The table below lists the volume per atom, density of states near the Fermi level and density of 11 crystals that contain hafnium, as calculated with r2SCAN in VASP 6.6.1. The mean atomic mass is not a result of the calculations. It follows directly from the chemical formula.

| crystal | structure | mean atomic mass (u) | volume per atom (Å³) | DOS within 0.2 eV of the Fermi level (states/eV per atom) | density (g/cm³) |
|---|---|---|---|---|---|
| Hf2NbC3 | I4/mmm | 81 | 12.00 | 0.22 | 11.2 |
| HfSe2 | fluorite | 112 | 23.17 | 0.23 | 8.0 |
| HfTa3C4 | C2/m | 96 | 11.42 | 0.27 | 14.0 |
| ZrHf5O2 | C2 | 127 | 17.16 | 0.29 | 12.3 |
| Hf2NbCN2 | P-3m1 | 82 | 11.54 | 0.29 | 11.8 |
| Hf2TiWC4 | C2/m | 80 | 11.25 | 0.29 | 11.7 |
| Hf4Al3 | P6/mmm | 114 | 18.96 | 0.36 | 9.9 |
| HfNbSiGe | P2_1/m | 93 | 16.71 | 0.39 | 9.2 |
| HfOsSi | P-62m | 132 | 15.56 | 0.41 | 14.1 |
| Hf2TiVN4 | P4mm | 64 | 10.52 | 0.49 | 10.1 |
| HfTiF6 | Fm-3m | 43 | 17.01 | 0.78 | 4.2 |

- HfTiF6 shows the highest density of states near the Fermi level in the table (0.78 states/eV per atom), while the lowest belongs to Hf2NbC3 (0.22 states/eV per atom).
- For this set, the density and the density of states near the Fermi level appear to be unrelated.
- Separating the 3 crystals that contain titanium from the others gives mean densities of states near the Fermi level of 0.52 states/eV per atom and 0.31 states/eV per atom, respectively.